# Results for crystals that contain tungsten: Fermi velocity and density of states near the Fermi level

For 9 crystals that contain tungsten, the Fermi velocity and density of states near the Fermi level were calculated with r2SCAN using VASP 6.6.1 and are given below. These calculations start from structures relaxed with PBE. The mean atomic mass requires no calculation, as the formula determines it.

| crystal | structure | mean atomic mass (u) | mean Fermi velocity (×10⁵ m/s) | DOS within 0.2 eV of the Fermi level (states/eV per atom) |
|---|---|---|---|---|
| TiAlCoW | Pmmm | 79.41 | 3.192 | 1.016 |
| NbWC | P3m1 | 96.25 | 6.550 | 0.351 |
| TiW | Imma | 115.85 | 3.502 | 1.099 |
| NbW | Cmmm | 138.37 | 7.135 | 0.659 |
| WMo | Imma | 139.90 | 7.624 | 0.482 |
| TaNbW | P3m1 | 152.57 | 5.380 | 0.891 |
| NbW2 | Fmmm | 153.53 | 7.926 | 0.433 |
| TaWMo | P3m1 | 153.58 | 5.672 | 0.693 |
| TaW2 | Fmmm | 182.88 | 7.469 | 0.453 |

With 7.926 ×10⁵ m/s, NbW2 shows the highest Fermi velocity. TiAlCoW shows the lowest, with 3.192 ×10⁵ m/s. A higher density of states near the Fermi level mostly goes with a lower Fermi velocity. The trend does not hold for WMo and NbWC. Although the density of states near the Fermi level of WMo is higher (0.482 states/eV per atom versus 0.351 states/eV per atom), its Fermi velocity, 7.624 ×10⁵ m/s, is higher than that of NbWC, 6.550 ×10⁵ m/s.